# Results for films that contain palladium: surface energy and mean nearest-neighbour distance

This table lists the surface energy and mean nearest-neighbour distance of 10 films that contain palladium, as calculated with EAM in LAMMPS.

| crystal | crystal structure | film | surface energy (J/m²) | mean nearest-neighbour distance (Å) |
|---|---|---|---|---|
| Pd2Pt(0001) | P-3m1 | 20.2 Å | 1.23 | 2.7376 |
| CoNi3Pd2(010) | Amm2 | 3.7 Å | 1.77 | 2.4843 |
| PdPt(110) | P4/mmm | 13.6 Å | 2.01 | 2.7014 |
| Fe2PdPt(100) | I4/mmm | 5.7 Å | 2.17 | 2.5760 |
| FeCoPd(100) | I4mm | 7.0 Å | 1.94 | 2.4717 |
| TiAgPd2(100) | Pmmn | 9.2 Å | 1.32 | 2.7750 |
| Au3Pd(111) | Cu3Au type | 9.3 Å | 1.05 | 2.7744 |
| Ag2Pd(100) | C2/m | 12.7 Å | 1.39 | 2.7620 |
| TaPd8(100) | I4/mmm | 8.2 Å | 1.62 | 2.7027 |
| Ni2Pd(001) | C2/c | 10.5 Å | 1.56 | 2.5390 |

With 2.7750 Å, TiAgPd2(100) has the largest mean nearest-neighbour distance listed, while FeCoPd(100) has the smallest at 2.4717 Å. Where the mean nearest-neighbour distance is larger, the surface energy tends to be lower. PdPt(110) and CoNi3Pd2(010) go against this tendency. The mean nearest-neighbour distance of PdPt(110) is larger (2.7014 Å against 2.4843 Å), but its surface energy is higher (2.01 J/m² against 1.77 J/m²).